### Computed substitution energy and distance to the site's neighbours for a set of chlorine-doped crystals

For each of 18 chlorine-doped crystals, we calculated the substitution energy and distance to the site's neighbours with SevenNet-l3i5+D3(BJ), using SevenNet 0.13.0, and the results are collected in the table below.

| crystal | crystal structure | defect | substitution energy (eV) | mean distance to neighbours (Å) |
|---|---|---|---|---|
| BN | wurtzite | Cl-doped, cell of 72 atoms | 4.581 | 1.842 |
| Al2GaF9 | Cmmm | Cl-doped, cell of 24 atoms | 3.646 | 2.160 |
| Mg4ZnO5 | C2/m | Cl-doped, cell of 30 atoms | 4.904 | 2.331 |
| W2Mo2Se3S5 | P3m1 | Cl-doped, cell of 36 atoms | 0.483 | 2.492 |
| Al4TeSeS2 | P3m1 | Cl-doped, cell of 32 atoms | 0.139 | 2.504 |
| Mo2Se3S | P-6m2 | Cl-doped, cell of 36 atoms | 0.291 | 2.510 |
| Ba2SrHf3O9 | Cmmm | Cl-doped, cell of 30 atoms | 3.748 | 2.521 |
| Ca3GeO | Pm-3m | Cl-doped, cell of 40 atoms | 4.038 | 2.535 |
| ZrSnO4 | P-3m1 | Cl-doped, cell of 24 atoms | 1.654 | 2.616 |
| GaSe | P6_3/mmc | Cl-doped, +2.4% biaxial strain in the (0001) plane, cell of 32 atoms | -0.207 | 2.616 |
| TiSnSe4 | P3m1 | Cl-doped, cell of 24 atoms | -0.876 | 2.640 |
| HfSnSeS3 | P3m1 | Cl-doped, cell of 24 atoms | -0.401 | 2.666 |
| Zr2Hf3Se7S3 | P3m1 | Cl-doped, cell of 45 atoms | -0.295 | 2.688 |
| ZrHf3Se8 | P-3m1 | Cl-doped, cell of 36 atoms | -0.747 | 2.690 |
| ZrSnS4 | P-3m1 | Cl-doped, cell of 36 atoms | -0.623 | 2.761 |
| Sb4AsPS4 | Cm | Cl-doped, cell of 30 atoms | -0.469 | 2.898 |
| TeI | – | Cl-doped, sheet, cell of 32 atoms | -0.270 | 2.975 |
| BiSbTeSe2 | – | Cl-doped, sheet, cell of 35 atoms | -1.169 | 3.168 |

The substitution energy is highest for Cl-doped Mg4ZnO5 (4.904 eV) and lowest for Cl-doped BiSbTeSe2 (-1.169 eV). If you sort the table by substitution energy, you will find that a higher substitution energy generally means a smaller distance to the site's neighbours. One exception is worth pointing out: Cl-doped TeI has a higher substitution energy than Cl-doped TiSnSe4 (-0.270 eV against -0.876 eV), but its distance to the site's neighbours is larger, 2.975 Å compared with 2.640 Å. Two conventions apply to the defects: they are neutral, and their energies are for atoms exchanged with the pure elements.